Calculated density of states near the Fermi level and lattice parameter b of crystals of space group Pm that contain silicon

The density of states near the Fermi level and lattice parameter b given here for 16 crystals of space group Pm that contain silicon are results of PBEsol calculations run in CP2K.

```
crystal,DOS within 0.2 eV of the Fermi level (states/eV per atom),b (Å)
PdPt2IrSi4,0.237,3.58
Hf2Ni2Si3Ge,0.497,2.97
ZrNb2PdSi4,0.568,3.69
Ti2Ni2Si3Ge,0.574,2.86
Ni2PdPtSi4,0.253,3.47
TiPt3Si4,0.563,3.57
TiCo2PtSi4,0.577,3.21
Ni3RuSi4,0.223,3.06
Ti3PdSi4,0.679,3.68
HfNiRu2Si4,0.338,3.06
Ni2Pd2PtSi3,0.463,2.91
ScHfTi2Si4,0.466,3.66
Ti3Ta2WSi2,1.219,3.36
Zr2Ni2Si3Ge,0.555,2.95
CoNi2PtSi4,0.280,3.38
Ni3PtSi4,0.268,3.43
```

The lattice parameter b and the density of states near the Fermi level appear unrelated across these crystals. Crystals that contain titanium, 6 in number, have a mean density of states near the Fermi level of 0.680 states/eV per atom, while the rest average 0.368 states/eV per atom. Along the series Ti2Ni2Si3Ge 0.574 states/eV per atom, Zr2Ni2Si3Ge 0.555 states/eV per atom, Hf2Ni2Si3Ge 0.497 states/eV per atom, each step down the group lowers the density of states near the Fermi level. Among these crystals, the density of states near the Fermi level is highest for Ti3Ta2WSi2 (1.219 states/eV per atom) and lowest for Ni3RuSi4 (0.223 states/eV per atom).